**Band gap and effective electron mass for a set of crystals that contain gallium**

Using r2SCAN as implemented in GPAW 26.7.0, the band gap and effective electron mass of 10 crystals that contain gallium were calculated. The results are shown below. Structural relaxation had been done earlier, with PBE+D3(BJ).

| crystal | structure | band gap (eV) | electron mass (mₑ) |
|---|---|---|---|
| Al3Ga5Te8 | P3m1 | 0.594 | 0.322 |
| GaInSe2 | Cm | 0.810 | 0.117 |
| Ga4In4Se7S | P3m1 | 0.888 | 0.122 |
| Ga2In2Se3S | P3m1 | 1.007 | 0.132 |
| GaInS2 | P6_3mc | 1.406 | 0.188 |
| GaInS2 | P-6m2 | 1.453 | 0.187 |
| LiGaBr4 | Cmmm | 1.510 | 0.306 |
| Ga2SeS | P6_3mc | 1.571 | 0.444 |
| Ga3InS4 | P3m1 | 1.684 | 0.548 |
| Ga4SeS3 | P3m1 | 1.715 | 0.536 |

Taken as a whole, the table shows a tendency for the effective electron mass to be larger in crystals whose band gap is larger. Not every pair follows the pattern. For Ga2In2Se3S and Al3Ga5Te8, the band gaps are 1.007 eV and 0.594 eV, so Ga2In2Se3S has the larger band gap, yet the effective electron masses are 0.132 mₑ and 0.322 mₑ, and the effective electron mass of Ga2In2Se3S is the smaller one. For the 6 crystals in the table that contain indium, the mean effective electron mass comes to 0.216 mₑ. The remaining crystals have a mean of 0.402 mₑ.